Below are the change in volume per atom and distance to the site's neighbours of 10 point defects in crystals that contain iridium. All values were calculated with PET-OMat-S, using UPET.

```
crystal,crystal structure,defect,change in volume (%),mean distance to neighbours (Å)
Co8Ni3Ir3,P3m1,12.5% Fe,0.508,2.552
LaIrGe3,I4mm,16.7% Si,-1.737,2.555
Al8Co3Ir5,Amm2,10% Pd,0.412,2.604
Ti3IrSi4,Pm,"Ge-doped, cell of 32 atoms",0.588,2.610
Co5Ir5Ru2,P3m1,6.67% Pt,0.270,2.661
LiIr3,Imm2,16.7% Pd,0.616,2.697
Ir,fcc,"Mn-doped, cell of 27 atoms",-0.647,2.705
CaIrSi3,I4mm,"In-doped, cell of 25 atoms",2.864,2.759
IrSb3,Im-3,"Pb-doped, cell of 32 atoms",0.467,2.861
Zr2PtIr3Si4,P-4m2,"Hf-doped, cell of 30 atoms",-0.163,3.126
```

In the table, Hf-doped Zr2PtIr3Si4 has the largest distance to the site's neighbours, at 3.126 Å, and Co8Ni3Ir3 with 12.5% Fe has the smallest distance to the site's neighbours, at 2.552 Å. For these crystals, the change in volume per atom gives no clear indication of the distance to the site's neighbours. Of the crystals in the table, 3 contain silicon. Their mean distance to the site's neighbours is 2.832 Å, against 2.662 Å for the remaining ones.